We calculated the volume per atom and density of 12 crystals of space group Cmmm with PBE in VASP, and the results are listed below. Keep in mind that the mean atomic mass column is taken from the formula, not from the calculations.

| crystal | mean atomic mass (u) | volume per atom (Å³) | density (g/cm³) |
|---|---|---|---|
| ScTa3F | 121 | 19.2 | 10.49 |
| ZnAs | 70 | 18.2 | 6.39 |
| HfCl2F2 | 57 | 23.2 | 4.11 |
| Si5Te | 45 | 21.7 | 3.42 |
| Ca | 40 | 41.9 | 1.59 |
| Si4Ge | 37 | 18.2 | 3.38 |
| Cl | 35 | 43.7 | 1.35 |
| NaTi | 35 | 21.5 | 2.74 |
| MgSnO4 | 35 | 12.3 | 4.64 |
| NaCl | 29 | 27.2 | 1.78 |
| ZrAl3N4 | 29 | 9.6 | 4.96 |
| Na3Cl2 | 28 | 25.3 | 1.84 |

Of all the crystals in the table, Cl has the largest volume per atom at 43.7 Å³, while ZrAl3N4 has the smallest volume per atom at 9.6 Å³. As a rule of thumb, the density tends to be lower where the volume per atom is larger. There are exceptions.

Not every crystal fits, though. ScTa3F has a larger volume per atom than MgSnO4 (19.2 Å³ against 12.3 Å³), yet a higher density (10.49 g/cm³ against 4.64 g/cm³). The larger volume per atom of ScTa3F would suggest a lower density, yet it is denser than MgSnO4. The explanation lies in the atomic masses: on average 121 u for ScTa3F and 35 u for MgSnO4. As density is mean atomic mass over volume per atom, the heavier atoms decide the outcome. With PBE, volumes are usually a bit larger than the measured values, and the densities correspondingly a bit too low.